## Crystals of space group R-3m: Debye temperature and band gap

The values below are calculated, not measured. They give the Debye temperature and band gap of 6 crystals of space group R-3m, from HSE06 runs in the unnamed code.

| crystal | elastic Debye temperature (K) | band gap (eV) |
|---|---|---|
| ZrTaC2 | 661.68 | 0.0 |
| Ti3Co4Cu | 427.82 | 0.0 |
| Ti3Co4Pt | 419.43 | 0.0 |
| Hf2AlN | 404.75 | 0.0 |
| InCuO2 | 355.74 | 1.7 |
| Ca2AuBrO2 | 260.26 | 4.1 |

ZrTaC2 has the highest Debye temperature in the table, 661.68 K. Ca2AuBrO2 has the lowest, 260.26 K. The band gap and the Debye temperature tend to move in opposite ways. A larger band gap usually comes with a lower Debye temperature.